# Table of band gap and effective hole mass: crystals that contain hafnium

The following 12 crystals that contain hafnium were calculated with r2SCAN+rVV10 in the unnamed plane-wave code, and the table reports their band gap and effective hole mass.

| crystal | band gap (eV) | hole mass (mₑ) |
|---|---|---|
| CaHfAl2O6 (R32) | 4.6 | 0.95 |
| BaHf2PbO6 (Imm2) | 4.1 | 1.16 |
| CaHf2PbO6 (Imm2) | 3.8 | 1.72 |
| HfTiZn2O6 (R3) | 3.5 | 2.30 |
| MgHfAl2O6 (P4/mmm) | 2.9 | 1.76 |
| CaHfAl2O6 (P4/mmm) | 2.6 | 0.82 |
| HfAl2PbO6 (P4/mmm) | 2.5 | 0.47 |
| HfGaN2F (P-6m2) | 2.1 | 0.33 |
| HfCdN2 (P3m1) | 1.5 | 0.39 |
| Hf2SeS3 (P3m1) | 0.9 | 0.32 |
| Hf3TiS8 (P-3m1) | 0.7 | 0.86 |
| HfSeS (P-3m1) | 0.6 | 0.28 |

The effective hole masses and band gaps broadly follow each other: where the effective hole mass is larger, the band gap is mostly larger too. HfTiZn2O6 and CaHfAl2O6 (R32) run counter to this tendency. HfTiZn2O6 has the larger effective hole mass of the two, 2.30 mₑ against 0.95 mₑ, but a smaller band gap, 3.5 eV against 4.6 eV. Another exception concerns Hf3TiS8 and HfGaN2F. Although the effective hole mass of Hf3TiS8 (0.86 mₑ) is larger than that of HfGaN2F (0.33 mₑ), the band gap of Hf3TiS8 (0.7 eV) is smaller than that of HfGaN2F (2.1 eV). The 3 crystals that contain sulfur have a mean band gap of 0.7 eV, compared with 3.1 eV for the others.